# Surface energy, ionisation energy and electron affinity of films with (001) faces that contain sulfur

Here we have calculated the surface energy, ionisation energy and electron affinity for 11 films with (001) faces that contain sulfur, using r2SCAN as the method and VASP as the program, and collected the results in a table.

| crystal | crystal structure | film | surface energy (J/m²) | ionisation energy (eV) | electron affinity (eV) |
|---|---|---|---|---|---|
| Na4ZnCdS4(001) | I222 | 16.3 Å | 0.347 | 5.066 | 2.3 |
| SrS(001) | rock salt | 14.9 Å | 0.459 | 4.745 | 1.8 |
| MgS(001) | rock salt | 15.5 Å | 0.496 | 5.721 | 2.3 |
| GaInS3(001) | C2/m | 14.0 Å | 0.760 | 5.849 | 5.7 |
| Li2SO4(001) | P2_1/c | 7.9 Å | 0.318 | 7.270 | 0.7 |
| SnS2(001) | Fd-3m | 5.2 Å | 0.377 | 6.157 | 4.5 |
| Cd3Se2S(001) | Immm | 11.8 Å | 0.553 | 5.179 | 5.0 |
| MgNb2S4(001) | Pnnm | 5.0 Å | 1.372 | 4.624 | 4.6 |
| KHgS(001) | C2/m | 14.2 Å | 0.196 | 3.191 | 1.8 |
| YbS(001) | rock salt | 17.0 Å | 0.619 | 5.081 | 2.5 |
| OsS2(001) | Pa-3 | 11.2 Å | 1.486 | 5.072 | 4.4 |

If we sort the table by ionisation energy, Li2SO4(001) comes out on top with 7.270 eV, and KHgS(001) sits at the bottom with 3.191 eV. It is worth checking whether the ionisation energy and the electron affinity are related, but in this table there is no clear connection between them. A similar ionisation energy does not guarantee a similar electron affinity, as Cd3Se2S(001) and YbS(001) show. With 5.179 eV and 5.081 eV, their ionisation energy hardly differs, but the electron affinity is 5.0 eV and 2.5 eV respectively.